This table collects calculated values of formation energy, mean nearest-neighbour distance and density for 19 crystals that contain niobium. The calculations used PBEsol as implemented in GPAW 26.7.0.

```
crystal                formation energy (eV/atom)  mean nearest-neighbour distance (Å)  density (g/cm³)
NbAlO4 (C2/m)                             -2.9070                               1.8590              4.3
TiNbNO3 (P2_1)                            -2.4605                               1.9544              5.6
Ti2NbWO8 (Immm)                           -2.6787                               1.9733              6.4
Nb2CoO6 (P4_2/mnm)                        -2.2713                               1.9836              5.6
ZrNbF6 (Fm-3m)                            -2.9728                               2.0577              3.5
Sr2ScNbO6 (P4/mmm)                        -3.1572                               2.1240              5.2
ZrNb2Mo3C6 (P2/m)                         -0.3365                               2.1756              8.2
Nb2WCN2 (P3m1)                            -0.9164                               2.1859             10.8
Hf5NbC2N4 (P-3m1)                         -1.5578                               2.2477             12.8
NbMnB (P-62m)                             -0.6495                               2.2658              8.1
Nb3AlC2 (P6_3/mmc)                        -0.6511                               2.2883              6.9
NbCo6Mo (P-6m2)                           -0.1710                               2.4587              9.9
Nb7NiSi8 (Pm)                             -0.5616                               2.4667              6.5
TiTaNbCo9 (P4mm)                          -0.2601                               2.5142             10.3
TiNbGe (P-62m)                            -0.6180                               2.5939              7.3
NaSr2NbS6 (Fm-3m)                         -1.0685                               2.6120              3.4
NbW4 (R-3m)                               -0.0609                               2.7380             17.2
NbW3 (Fm-3m)                              -0.0713                               2.7515             16.7
TaNb3Ge4Bi2Sb2 (I4mm)                     -0.2751                               2.7552             10.1
```

The formation energy and the mean nearest-neighbour distance mostly rise together in this table. One exception is ZrNb2Mo3C6. Its formation energy of -0.3365 eV/atom exceeds the -1.0685 eV/atom of NaSr2NbS6, but its mean nearest-neighbour distance (2.1756 Å) is smaller than that of NaSr2NbS6 (2.6120 Å). The tendency also fails for TiNbNO3 and Sr2ScNbO6. The formation energy is higher for TiNbNO3 (-2.4605 eV/atom) than for Sr2ScNbO6 (-3.1572 eV/atom). The mean nearest-neighbour distance, by contrast, is smaller for TiNbNO3 (1.9544 Å) than for Sr2ScNbO6 (2.1240 Å). At -0.0609 eV/atom, the formation energy of NbW4 is the highest in the table. At the other end stands Sr2ScNbO6, with -3.1572 eV/atom.